**Calculated density, formation energy and lattice parameter a for crystals of space group Imma that contain tellurium**

This table gives computed density, formation energy and lattice parameter a for 7 crystals of space group Imma that contain tellurium. The calculations used PET-MAD-S 1.6 as implemented in UPET. The mean atomic mass follows from the composition. It is not an output of the calculations.

```
crystal,density (g/cm³),mean atomic mass (u),formation energy (eV/atom),a (Å)
HfSnTe2S2,6.2,102.8,-0.791,7.833
Pb2TeSe,7.9,155.2,-0.584,9.027
MgHgTe2,7.2,120.0,-0.503,8.558
CdPbTe2,7.5,143.7,-0.452,8.937
Pb2TeS,7.7,143.5,-0.376,7.641
PtSnTe4,7.2,137.4,-0.278,8.102
TeSe,6.2,103.3,0.136,5.923
```

The lattice parameter a spans from 5.923 Å for TeSe to 9.027 Å for Pb2TeSe. Crystals with a larger lattice parameter a tend to have a higher mean atomic mass. The trend is not strict. An exception appears for MgHgTe2 and Pb2TeS. Their lattice parameters a are 8.558 Å and 7.641 Å, so the lattice parameter a of MgHgTe2 is larger. Their mean atomic masses are 120.0 u and 143.5 u, so the mean atomic mass of MgHgTe2 is lower.